The elastic constant C44, shear modulus and longitudinal speed of sound shown here were calculated for 17 crystals that contain aluminium with SIESTA 5.4.2 at the vdW-DF-cx level.

```
crystal        structure  C44 (GPa)  shear modulus (GPa)  longitudinal speed of sound (km/s)
AlTlSb2            P-4m2         26                 19.7                                 3.4
AlCo           CsCl type        148                111.6                                 7.3
Al3CuP2Se2         P-4m2         42                 33.2                                 5.8
Sc2AlGaN4         P4/mmm        168                158.0                                 9.3
KNaAl2Te4           I422         16                 14.9                                 3.2
Al3CuP2Te2         P-4m2         37                 30.6                                 5.2
LiMgAl      half-Heusler          5                  5.8                                 5.0
AlGa2As3           I-4m2         51                 39.9                                 5.1
AlN             wurtzite        112                119.9                                10.6
CaAl2             P6/mmm         48                 42.6                                 6.7
AlGa2Sb3           I-4m2         37                 29.2                                 4.3
ScAl3         Cu3Au type         73                 71.0                                 7.8
YAl3          Cu3Au type         66                 64.1                                 6.7
BaAlSiH             P3m1         44                 40.8                                 5.2
AlCdSbSe             R3m         17                 21.1                                 4.1
Sc2AlInN4         P4/mmm        149                137.7                                 8.4
Sc2AlN3            I-4m2         71                 52.7                                 8.3
```

The longitudinal speed of sound ranges from 3.2 km/s for KNaAl2Te4 to 10.6 km/s for AlN. Longitudinal speed of sound and shear modulus mostly change together, with higher longitudinal speeds of sound going along with higher shear moduli. The trend does not always hold. LiMgAl has a higher longitudinal speed of sound than AlTlSb2 (5.0 km/s against 3.4 km/s), yet its shear modulus is lower: 5.8 GPa compared with 19.7 GPa. Sc2AlN3 and AlCo also run against the trend. The longitudinal speed of sound of Sc2AlN3 is higher (8.3 km/s against 7.3 km/s), but the shear modulus of Sc2AlN3, 52.7 GPa, is lower than the 111.6 GPa found for AlCo. Sc2AlInN4 and Sc2AlN3 nearly match in longitudinal speed of sound (8.4 km/s and 8.3 km/s), whereas their shear moduli stand clearly apart at 137.7 GPa and 52.7 GPa.

These results do not establish that all of the crystals can be synthesized, and some exist only as calculated structures.